The table lists elastic constant C44 and volume per atom for 10 crystals of space group P-3m1 that contain silicon. All values were calculated with PBEsol in VASP 6.6.1.

| crystal | C44 (GPa) | volume per atom (Å³) |
|---|---|---|
| Ru3Si2 | 76 | 13.7 |
| SrMg2Si2 | 23 | 25.4 |
| Si3Ge | 46 | 20.6 |
| Si2Ge | 53 | 20.9 |
| Ti3MoSi2 | 50 | 14.5 |
| Si3C | 67 | 14.5 |
| Mg3ZnSi2O8 | 71 | 10.5 |
| Rb2PtSi2 | 1 | 39.7 |
| Ni2RuSi6 | 53 | 13.6 |
| SiSn | 22 | 26.5 |

A higher elastic constant C44 goes with a smaller volume per atom in most cases here. Not every pair fits. For Si2Ge the elastic constant C44 is 53 GPa, for Ti3MoSi2 it is 50 GPa, so Si2Ge has the higher elastic constant C44. Its volume per atom, 20.9 Å³, is still larger than that of Ti3MoSi2, 14.5 Å³. At 76 GPa, the elastic constant C44 of Ru3Si2 is the highest here. The elastic constant C44 of Rb2PtSi2, 1 GPa, is the lowest.